### Data on point defects in crystals that contain phosphorus: distance to the site's neighbours and maximum gap near the Fermi level

The distance to the site's neighbours and maximum gap near the Fermi level of the 13 point defects in crystals that contain phosphorus in the following table are calculated values, obtained with r2SCAN as implemented in the unnamed plane-wave code.

| crystal | crystal structure | defect | mean distance to neighbours (Å) | max. gap near the Fermi level (eV) |
|---|---|---|---|---|
| ZnSnP2 | I-42d | 12.5% Br | 2.837 | 0.3 |
| GaP | zinc blende | 12.5% Na | 2.778 | 1.4 |
| Ga3Sb2P | Imm2 | 11.1% Te | 2.711 | 0.5 |
| In5As2P3 | Cm | 16.7% Si | 2.567 | 0.6 |
| Ga5As4P | Cm | Se-doped, cell of 50 atoms | 2.558 | 1.1 |
| ZnSiP2 | I-42d | 10% Sn | 2.481 | 1.6 |
| NaSnP | P6_3mc | Al-doped, cell of 24 atoms | 2.394 | 0.4 |
| Al4Ga3P7 | R3m | Zn-doped, cell of 42 atoms | 2.366 | 1.6 |
| Be3P2 | Ia-3 | Cu-doped, cell of 40 atoms | 2.299 | 1.2 |
| GaAlP2 | R3m | 14.3% Si | 2.286 | 1.8 |
| MgPSe3 | – | 12.5% Si, sheet | 2.244 | 2.5 |
| Zn2PN3 | Cmc2_1 | 25% Sb | 1.964 | 2.2 |
| B6PN5 | P31m | 25% C | 1.612 | 4.0 |

The maximum gap near the Fermi level ranges from 0.3 eV for ZnSnP2 with 12.5% Br up to 4.0 eV for B6PN5 with 25% C. The maximum gap near the Fermi level and the distance to the site's neighbours tend to move in opposite directions: where the maximum gap near the Fermi level is larger, the distance to the site's neighbours is mostly smaller. The tendency does not hold for every pair. GaP with 12.5% Na has the larger maximum gap near the Fermi level (1.4 eV against 0.4 eV for Al-doped NaSnP), yet its distance to the site's neighbours of 2.778 Å is larger than that of Al-doped NaSnP, at 2.394 Å. ZnSiP2 with 10% Sn and Cu-doped Be3P2 likewise depart from the tendency, since ZnSiP2 with 10% Sn has the larger maximum gap near the Fermi level (1.6 eV versus 1.2 eV) while its distance to the site's neighbours of 2.481 Å is larger than the 2.299 Å found for Cu-doped Be3P2.